Table of calculated Young's modulus and elastic constant C44 for crystals that contain niobium

Calculations with PET-OMat-S, carried out in UPET, provided the Young's modulus and elastic constant C44 of the 16 crystals that contain niobium given in the table.

| crystal | Young's modulus (GPa) | C44 (GPa) |
|---|---|---|
| Nb6AlIn (Pm-3) | 54.0 | 11 |
| NaNbO3 (R-3) | 94.4 | 25 |
| Nb2SiC (R-3m) | 102.6 | 26 |
| Li3NbO4 (I-42m) | 85.0 | 45 |
| Nb6PdPt (P4/mmm) | 137.6 | 48 |
| NbNi4Sn (F-43m) | 130.1 | 62 |
| Nb3Al5 (P4/mmm) | 156.5 | 82 |
| NbIn2Ni9 (P4/mmm) | 200.6 | 99 |
| NbAl10Mo (P312) | 212.8 | 107 |
| Ta3NbCo8 (R3m) | 292.5 | 108 |
| TaNb2VN4 (R3m) | 217.3 | 112 |
| HfNbAl3C4 (P-6m2) | 340.9 | 157 |
| Ta3Nb2VN6 (P-6) | 391.1 | 160 |
| Nb5C2N3 (R-3m) | 323.2 | 163 |
| HfTiNbN3 (P3m1) | 327.6 | 174 |
| Ta3Nb2C5 (R-3m) | 426.9 | 204 |

- The Young's modulus is highest for Ta3Nb2C5 (426.9 GPa) and lowest for Nb6AlIn (54.0 GPa).
- In general, a higher Young's modulus is accompanied by a higher elastic constant C44.
- Counter to this tendency, the elastic constant C44 of HfNbAl3C4 (157 GPa) is lower than that of Nb5C2N3 (163 GPa), even though the Young's modulus of HfNbAl3C4 is higher (340.9 GPa vs 323.2 GPa).
- An additional case in which the trend is not obeyed is given by Ta3Nb2VN6 and HfTiNbN3. Of the two, the higher Young's modulus is found for Ta3Nb2VN6, at 391.1 GPa versus 327.6 GPa, while the elastic constant C44 of Ta3Nb2VN6 is lower, at 160 GPa versus 174 GPa.
- The 4 crystals that contain tantalum have a mean Young's modulus of 331.9 GPa, whereas the mean for the remaining crystals is 180.4 GPa.

No conclusion about the synthesis of all of these crystals can be drawn from calculations of this type, and some of them have been described only on paper.